### Crystals of space group R3: mean nearest-neighbour distance and estimated Vickers hardness

We report the mean nearest-neighbour distance and estimated Vickers hardness of 9 crystals of space group R3. The values were obtained from PET-MAD-S 1.6 calculations in UPET.

| crystal | mean nearest-neighbour distance (Å) | estimated Vickers hardness (GPa) |
|---|---|---|
| Al7As6P | 2.431 | 6 |
| Ga7As6P | 2.424 | 6 |
| Ga7As3P4 | 2.382 | 7 |
| SiGe | 2.406 | 8 |
| InB2P3 | 2.070 | 9 |
| GeSn6C5 | 2.231 | 10 |
| Ge3Sn3N8 | 1.890 | 10 |
| Si3Ge3N8 | 1.760 | 20 |
| Ga2BN3 | 1.712 | 21 |

Crystals with a higher estimated Vickers hardness tend to have a smaller mean nearest-neighbour distance. The tendency does not hold for SiGe and Ga7As3P4. Although SiGe has a higher estimated Vickers hardness, 8 GPa compared with 7 GPa, its mean nearest-neighbour distance of 2.406 Å is larger than the 2.382 Å of Ga7As3P4.